A table of ionisation energy, electron affinity and minimum direct gap for films that contain indium

The table below gives the ionisation energy, electron affinity and minimum direct gap for 17 films that contain indium. All numbers come from PBE+D3(BJ) calculations run in GPAW. A relaxation with PBE was done first. The calculations here use the resulting structures.

\begin{tabular}{lrrrrr}
\hline
crystal & crystal structure & film & ionisation energy (eV) & electron affinity (eV) & minimum direct gap (eV) \\
\hline
AlInO3(001) & C2/m & 17.6 Å & 6.305 & 5.437 & 0.882 \\
GaInO3(0001) & R-3 & 19.1 Å & 6.207 & 4.674 & 1.543 \\
GaInSbP(11-20) & P3m1 & 6.4 Å & 4.785 & 4.426 & 0.722 \\
In2SeS(100) & Pmn2\_1 & 8.2 Å & 5.702 & 4.394 & 1.307 \\
In4CdAs4S(11-20) & R3m & 8.7 Å & 5.053 & 4.175 & 0.879 \\
InP(110) & zinc blende & 10.5 Å & 5.191 & 4.142 & 1.049 \\
InSb(110) & zinc blende & 14.1 Å & 4.522 & 4.108 & 0.414 \\
In2AsP(110) & I-42d & 8.6 Å & 5.077 & 4.084 & 0.993 \\
In3SbAsP(11-20) & P3m1 & 8.9 Å & 4.860 & 4.035 & 0.825 \\
InCuO2(11-20) & P3m1 & 3.5 Å & 4.878 & 4.027 & 1.067 \\
In2SbAs(110) & – & 9 Å, As at the surface & 4.616 & 3.965 & 0.651 \\
In3Sb2P(100) & I-4m2 & 9.1 Å & 4.481 & 3.955 & 0.526 \\
AlIn2As2P(010) & Cm & 8.4 Å & 5.201 & 3.937 & 1.264 \\
Al2Ga2InAs2P3(010) & Cm & 8.0 Å & 5.237 & 3.921 & 1.515 \\
Ga3In2P5(100) & Imm2 & 8.0 Å & 5.358 & 3.911 & 1.446 \\
GaIn2P3(100) & I-4m2 & 4.1 Å & 5.383 & 3.866 & 1.517 \\
Ga2InSb2P(11-20) & P3m1 & 4.3 Å & 4.970 & 3.575 & 1.577 \\
\hline
\end{tabular}

The columns for ionisation energy and minimum direct gap show a trend. The minimum direct gap mostly increases as the ionisation energy increases. One exception can be seen when AlInO3(001) is compared with Ga2InSb2P(11-20). AlInO3(001) has the higher ionisation energy, 6.305 eV against 4.970 eV. But its minimum direct gap is smaller, 0.882 eV against 1.577 eV.